SIESTA calculations at the PBE+D3 level gave the ionisation energy, minimum direct gap and electron affinity of 14 films with (010) faces shown in the table. The crystal structures had been relaxed with PBEsol before these calculations.

| crystal | crystal structure | film | ionisation energy (eV) | minimum direct gap (eV) | electron affinity (eV) |
|---|---|---|---|---|---|
| Rb2S(010) | Pnma | 10.1 Å | 2.3 | 1.9 | 0.361 |
| Al2GaInSb4(010) | Cm | 11.0 Å | 4.5 | 0.8 | 3.957 |
| AlIn2SbAs2(010) | Imm2 | 8.6 Å | 4.6 | 0.9 | 3.795 |
| GaIn2As2P(010) | Imm2 | 6.2 Å | 4.7 | 0.8 | 4.581 |
| Mg4CdO5(010) | Immm | 6.5 Å | 4.8 | 2.3 | 2.479 |
| MgZn2Cd2Te5(010) | Imm2 | 6.7 Å | 5.1 | 1.8 | 3.259 |
| Na2Ag3Cl5(010) | C2/m | 5.9 Å | 5.1 | 2.2 | 2.950 |
| MgGeN2(010) | Pna2_1 | 13.3 Å | 5.3 | 2.3 | 3.010 |
| Si2GeN4(010) | P2_1/m | 4.4 Å | 5.8 | 0.7 | 5.142 |
| LaBO3(010) | Pnma | 5.1 Å | 6.1 | 3.8 | 2.262 |
| MgZn3SeS3(010) | Cm | 9.7 Å | 6.1 | 2.9 | 3.236 |
| Li2ZnGeO4(010) | C2/m | 5.8 Å | 6.2 | 2.8 | 3.413 |
| SiO2(010) | Cc | 8.7 Å | 6.6 | 1.7 | 4.880 |
| SbPO4(010) | P2_1/m | 18.2 Å | 6.8 | 3.7 | 3.190 |

Crystals with a larger electron affinity mostly have a smaller minimum direct gap. One exception is MgZn3SeS3(010). Its electron affinity is larger than that of Rb2S(010) (3.236 eV against 0.361 eV), but its minimum direct gap, 2.9 eV, is larger than that of Rb2S(010), 1.9 eV. Li2ZnGeO4(010) and Na2Ag3Cl5(010) form another exception. Although Li2ZnGeO4(010) has a larger electron affinity than Na2Ag3Cl5(010) (3.413 eV and 2.950 eV), the minimum direct gap of Li2ZnGeO4(010) (2.8 eV) is larger than that of Na2Ag3Cl5(010) (2.2 eV). Separating the 3 crystals that contain indium from the others gives mean minimum direct gaps of 0.8 eV and 2.4 eV, respectively.